**Calculated distance to the site's neighbours and maximum gap near the Fermi level of point defects in crystals that contain oxygen**

This exercise uses 19 point defects in crystals that contain oxygen. Their distance to the site's neighbours and maximum gap near the Fermi level come from calculations with LDA in the unnamed code.

| crystal | crystal structure | defect | mean distance to neighbours (Å) | max. gap near the Fermi level (eV) |
|---|---|---|---|---|
| Mg6CdO7 | R-3m | 14.3% Cl | 2.726 | 1.11 |
| SnO | – | 6.25% As, sheet | 2.700 | 1.56 |
| Y2O3 | R-3c | Cl-doped, cell of 30 atoms | 2.676 | 4.31 |
| LaYO3 | P-3m1 | Sr-doped, cell of 30 atoms | 2.623 | 3.76 |
| HfMnO3 | R3c | Au-doped, cell of 40 atoms | 2.558 | 0.99 |
| ZrHfO4 | P-4m2 | 12.5% N | 2.502 | 1.76 |
| In2O3 | Pbcn | Cl-doped, cell of 40 atoms | 2.492 | 0.93 |
| ZrGeO4 | F222 | 12.5% P, +1.5% biaxial strain in the (110) plane | 2.473 | 0.65 |
| ZnO | wurtzite | Cl-doped, cell of 36 atoms | 2.354 | 0.81 |
| Sr2TaAlO6 | Fm-3m | 8.33% S | 2.337 | 2.55 |
| ScTaO4 | Pc | 12.5% F | 2.141 | 2.91 |
| Li2NbBiO6 | R-3 | 14.3% Sn | 2.049 | 1.76 |
| ScInCdO4 | R3m | Ge-doped, cell of 28 atoms | 1.983 | 1.06 |
| ZrTiO4 | I-4m2 | Nb-doped, −1% biaxial strain in the (001) plane, cell of 30 atoms | 1.977 | 2.75 |
| TiO2 | P4_2/mnm | Ga-doped, cell of 24 atoms | 1.961 | 1.94 |
| SrTiO3 | cubic perovskite | Ga-doped, cell of 40 atoms | 1.950 | 1.94 |
| LaYNb2O8 | C2 | Mo-doped, cell of 24 atoms | 1.859 | 2.74 |
| KCoO2 | P4/nmm | Mn-doped, cell of 32 atoms | 1.707 | 0.23 |
| Cs2RbTaO8 | I-42m | N-doped, cell of 24 atoms | 1.355 | 1.81 |

Of all the crystals, Mg6CdO7 with 14.3% Cl has the largest distance to the site's neighbours. It is 2.726 Å. At the other end stands N-doped Cs2RbTaO8, with 1.355 Å. In this table, knowing the maximum gap near the Fermi level does not tell us much about the distance to the site's neighbours.